**Calculated band gaps of crystals of space group P6_3/mmc**

Below you will find 6 crystals of space group P6_3/mmc, together with their band gaps. These numbers were calculated using PySCF 2.15.1 and B3LYP. Before these calculations, the crystal structures were relaxed with a different method, r2SCAN. The mean atomic mass is included for comparison. It follows from the formula rather than from the calculations.

| crystal | band gap (eV) | mean atomic mass (u) |
|---|---|---|
| Li3N | 3.019 | 9 |
| AlTlS2 | 1.030 | 74 |
| InTlS2 | 1.382 | 96 |
| ScTlS2 | 1.928 | 78 |
| Li3As | 1.961 | 24 |
| Li3P | 2.110 | 13 |

The mean atomic mass and the band gap tend to move in opposite directions in this table, although not without exception. Compare InTlS2 with AlTlS2. Although InTlS2 has the higher mean atomic mass of the two (96 u and 74 u), its band gap of 1.382 eV is larger than the 1.030 eV of AlTlS2. The series Li3N 3.019 eV, Li3P 2.110 eV, Li3As 1.961 eV changes just one element, going down a group of the periodic table. At each step, the band gap decreases. If we pick out the 3 crystals that contain sulfur, their average band gap is 1.447 eV. For the others, it is 2.363 eV. Of the crystals in the table, Li3N has the largest band gap, at 3.019 eV, and AlTlS2 has the smallest, at 1.030 eV.